The following table collects the effective electron mass and band gap for 9 crystals of space group Pm. Every entry comes from a calculation with PBEsol in VASP 6.6.1.

| crystal | electron mass (mₑ) | band gap (eV) |
|---|---|---|
| K4ZnHgCl8 | 0.76 | 3.10 |
| Al2Ga5InAs8 | 0.04 | 0.46 |
| ZrSi3Ge2N8 | 0.49 | 2.41 |
| HfZnAl2N4 | 0.32 | 2.42 |
| Al5GaSb5As | 0.07 | 0.38 |
| Sc2GaInN4 | 0.20 | 1.61 |
| La2Sc2N3F3 | 0.92 | 1.43 |
| HfTi3O8 | 1.68 | 2.92 |
| YSc2Ga3N6 | 0.34 | 1.06 |

Now compare effective electron mass with band gap. On the whole, the crystals with a larger effective electron mass are also the ones whose band gap is larger. Compare La2Sc2N3F3 and HfZnAl2N4. La2Sc2N3F3 has the larger effective electron mass, 0.92 mₑ against 0.32 mₑ. But its band gap, 1.43 eV, is smaller than the 2.42 eV of HfZnAl2N4.

As always with such calculations, they do not show whether all of these crystals can be made, and some have only been studied on paper.